Listed below are the transverse speed of sound, elastic constant C33 and bulk modulus of 13 crystals of space group R3m. The numbers come from calculations with PBEsol as the method and VASP 6.6.1 as the code.

| crystal | transverse speed of sound (km/s) | C33 (GPa) | bulk modulus (GPa) |
|---|---|---|---|
| Si7Ge | 4.702 | 188 | 91 |
| Ti2Si3C5 | 4.681 | 377 | 196 |
| ZrSiGe4N8 | 4.347 | 422 | 229 |
| Al4SbAs2P | 3.214 | 137 | 69 |
| AlGa2In2P5 | 3.165 | 154 | 76 |
| Al3InAs4 | 2.885 | 131 | 67 |
| Zn5TeSeS3 | 2.482 | 130 | 68 |
| Al2GaInSb4 | 2.298 | 97 | 50 |
| MgPbSeS | 2.292 | 104 | 63 |
| MgCdS2 | 2.236 | 94 | 60 |
| Ga4In3Sb7 | 2.076 | 91 | 47 |
| MgPb3Te2Se2 | 1.827 | 73 | 50 |
| CdTe | 1.547 | 70 | 41 |

The bulk modulus and the elastic constant C33 move mostly in the same direction: a higher bulk modulus usually goes with a higher elastic constant C33. Compare Zn5TeSeS3 with Al3InAs4: although Zn5TeSeS3 has the higher bulk modulus, 68 GPa as opposed to 67 GPa, its elastic constant C33 (130 GPa) is lower than that of Al3InAs4 (131 GPa). Splitting the table into the 3 crystals that contain silicon and the rest gives mean bulk modulus values of 172 GPa and 59 GPa.